## Calculated values of formation energy and volume per atom for crystals of space group I-42d

For 8 crystals of space group I-42d, I calculated the formation energy and volume per atom with SevenNet-0 as implemented in SevenNet. The results are collected in the following table. I derived the mean atomic mass from the chemical formula, not from the calculations.

```
crystal	mean atomic mass (u)	formation energy (eV/atom)	volume per atom (Å³)
AgInTe2	119	-0.3117	35.219
LiGaSe2	59	-0.9157	24.251
Al2GeSe	51	-0.3925	23.801
Si2PbN4	46	-0.2870	12.206
GeS2	46	-0.3237	25.075
ZnSiP2	39	-0.3244	19.340
MgGeN2	31	-0.6058	12.067
Si2GeN4	26	-0.7283	10.329
```

The smallest volume per atom in this set is that of Si2GeN4 (10.329 Å³), and the largest is that of AgInTe2 (35.219 Å³). Looking at the mean atomic masses and volumes per atom together, a higher mean atomic mass is mostly accompanied by a larger volume per atom. The tendency does not hold for Al2GeSe and GeS2. The mean atomic mass of Al2GeSe is higher (51 u, against 46 u for GeS2). Its volume per atom is smaller (23.801 Å³, against 25.075 Å³).